### Electron affinity, band gap and ionisation energy across films that contain boron, calculated values

For 7 films that contain boron I calculated the electron affinity, band gap and ionisation energy with PBE+D3(BJ) in CP2K. The results are in the table that follows. The geometries come from an earlier relaxation with PBE.

| crystal | crystal structure | film | electron affinity (eV) | band gap (eV) | ionisation energy (eV) |
|---|---|---|---|---|---|
| BAs(110) | zinc blende | 20.4 Å | 4.659 | 0.4 | 5.05 |
| In2BAs3(11-20) | P3m1 | 8.1 Å | 4.111 | 0.6 | 4.73 |
| In2BSb2P(11-20) | P3m1 | 4.2 Å | 3.834 | 1.2 | 5.01 |
| Al3B3PN5(11-20) | – | 9 Å, P at the surface | 3.591 | 1.7 | 5.30 |
| Al3B3SbN5(11-20) | – | 9 Å, Sb at the surface | 3.559 | 1.0 | 4.60 |
| Al3B3AsN5(11-20) | – | 9 Å, As at the surface | 3.548 | 1.5 | 5.01 |
| AlBN2(11-20) | – | 9 Å, N at the surface | 2.553 | 2.5 | 5.01 |

In general, a larger band gap goes with a smaller electron affinity in this set, with some exceptions. Not every crystal fits. Compared with Al3B3SbN5(11-20), In2BSb2P(11-20) has a larger band gap (1.2 eV versus 1.0 eV) but a larger electron affinity (3.834 eV versus 3.559 eV). Taking only the 4 crystals that contain aluminium, I get a mean band gap of 1.7 eV, compared with 0.7 eV for all other entries.